# Calculated lattice parameter c, volume per atom and band gap of crystals of space group P-62m that contain phosphorus

We calculate the lattice parameter c, volume per atom and band gap of 7 crystals of space group P-62m that contain phosphorus with LDA, using GPAW, and collect the results in the table below.

<table>
<tr><th>crystal</th><th>c (Å)</th><th>volume per atom (Å³)</th><th>band gap (eV)</th></tr>
<tr><td>NaCaP</td><td>4.2271</td><td>21.34</td><td>1.26</td></tr>
<tr><td>NaSrP</td><td>4.4006</td><td>23.84</td><td>1.25</td></tr>
<tr><td>CaLiP</td><td>4.0714</td><td>18.26</td><td>1.20</td></tr>
<tr><td>SrLiP</td><td>4.2690</td><td>21.11</td><td>1.15</td></tr>
<tr><td>BaNaP</td><td>4.5954</td><td>26.73</td><td>0.67</td></tr>
<tr><td>BaLiP</td><td>4.5017</td><td>24.36</td><td>0.59</td></tr>
<tr><td>MnNiP</td><td>3.3759</td><td>10.64</td><td>0.00</td></tr>
</table>

You can see a tendency for the volume per atom to be larger where the lattice parameter c is larger. The tendency breaks for SrLiP and NaCaP. With 4.2690 Å against 4.2271 Å, the lattice parameter c of SrLiP is larger, yet its volume per atom (21.11 Å³) is smaller than that of NaCaP (21.34 Å³).